Calculations with optB86b-vdW in VASP 6.6.1 supplied the mean nearest-neighbour distance, layer spacing and energy above the bulk shown for the 6 sheets that contain tellurium in this table.

| crystal | form | mean nearest-neighbour distance (Å) | layer spacing (Å) | energy above the bulk (J/m²) |
|---|---|---|---|---|
| Sc2Te2Se | 2 layers | 2.8279 | 9.857 | 0.40 |
| GeBi2Te4 | 2 layers | 3.0437 | 13.872 | 0.38 |
| HfTeSe | 3 layers | 2.7416 | 6.492 | 0.39 |
| WTe2 | 2 layers | 2.7340 | 7.055 | 0.42 |
| InBiTeSe2 | 2 layers | 2.8922 | 9.671 | 0.36 |
| WTeS | 2 layers | 2.5330 | 6.608 | 0.57 |

The mean nearest-neighbour distance and the energy above the bulk largely move against each other, and a lower energy above the bulk is found mostly among the crystals whose mean nearest-neighbour distance is larger. Not every pair follows it, however. For Sc2Te2Se the mean nearest-neighbour distance is 2.8279 Å and for HfTeSe it is 2.7416 Å, so Sc2Te2Se has the larger mean nearest-neighbour distance, but its energy above the bulk of 0.40 J/m² is higher than the 0.39 J/m² found for HfTeSe. Separating out the 3 crystals that contain selenium gives a mean energy above the bulk of 0.38 J/m² for that group and 0.46 J/m² for the remainder.